**Calculated mean nearest-neighbour distance and formation energy for crystals that contain indium**

This table gives the mean nearest-neighbour distance and formation energy of 8 crystals that contain indium. The values are results of calculations with revPBE in SIESTA. The mean atomic mass in the table was not computed. It is fixed by the chemical formula.

```
crystal             mean nearest-neighbour distance (Å)  formation energy (eV/atom)  mean atomic mass (u)
In3Sn (I4/mmm)                                    3.444                      0.0257                115.79
LaInPb (I4_1md)                                   3.134                     -0.3171                153.64
BaIn4Si3 (P4/mmm)                                 2.901                     -0.0102                 85.11
In8CoCuPd2 (P422)                                 2.810                     -0.1408                104.49
Al3In3Co2CuAu (Pm)                                2.548                     -0.0870                 80.38
Al3In3Co2Cu2 (Pm)                                 2.535                     -0.0815                 67.04
InCu3O2 (Pmma)                                    1.978                     -0.3352                 56.24
VInO4 (Cmcm)                                      1.806                     -2.0541                 38.29
```

Crystals with a larger mean nearest-neighbour distance tend to have a higher formation energy as well. The rule is not strict. Compare LaInPb and Al3In3Co2Cu2. The mean nearest-neighbour distance of LaInPb is larger, at 3.134 Å against 2.535 Å. Yet its formation energy is lower: -0.3171 eV/atom against -0.0815 eV/atom.